**Computed minimum direct gaps of selected crystals that contain germanium**

This table holds calculated minimum direct gaps for 11 crystals that contain germanium. The calculations were done in CP2K 2026.2 at the PBE level. All structures come from a preceding relaxation carried out with PBEsol. One column, the mean atomic mass, comes from the formula rather than from the calculations.

```
crystal,structure,minimum direct gap (eV),mean atomic mass (u)
SiGe5,Imm2,0.481,65.21
CdGeP2,I-42d,0.896,61.75
GeSnN2,Ima2,1.524,54.84
GeSb2O5,Cmc2_1,2.326,49.52
HfSiGeSnO8,Imm2,1.853,43.83
SiGe2SnO8,Cmm2,1.650,35.00
GeO2,P6_222,3.219,34.88
Zr2SiGeO8,Pmm2,1.739,34.26
Ti2GeO6,C2,3.861,29.37
ZrSi2GeO8,I-4,2.459,29.00
Si5GeC6,P3m1,3.291,23.76
```

In most cases, the crystals with a larger minimum direct gap are those with a lower mean atomic mass. One exception is GeSb2O5. Its minimum direct gap is larger than that of SiGe2SnO8 (2.326 eV against 1.650 eV), and still its mean atomic mass, at 49.52 u, is higher than that of SiGe2SnO8, at 35.00 u. Averaged over the 7 crystals that contain oxygen, the minimum direct gap is 2.444 eV. The remaining crystals give a mean of 1.548 eV. The minimum direct gap ranges from 0.481 eV for SiGe5 to 3.861 eV for Ti2GeO6.